Below are the density and lattice parameter a of 14 crystals of space group P6/mmm that contain carbon. They were calculated, not measured. The method was GFN1-xTB, and the program was tblite.

```
crystal  density (g/cm³)  a (Å)
ZnC6                2.17   4.25
LiC6                2.20   4.33
LiZnC12             2.25   4.29
LiC12               2.26   4.29
NaC12               2.31   4.29
LiCdC12             2.64   4.28
NaCdC12             2.65   4.28
AgC12               2.88   4.26
LiInC12             2.90   4.29
CdAgC12             2.94   4.25
AgC6                3.21   4.25
LiHgC12             3.36   4.29
CuC6                3.43   4.34
NiC6                3.59   4.31
```

Sorted by density, the table starts with ZnC6 at 2.17 g/cm³. It ends with NiC6 at 3.59 g/cm³. The lattice parameters a and the densities of these crystals appear unrelated. The density increases at every step of the series LiZnC12 2.25 g/cm³, LiCdC12 2.64 g/cm³, LiHgC12 3.36 g/cm³. Only one element is replaced, each time by the next one down its group.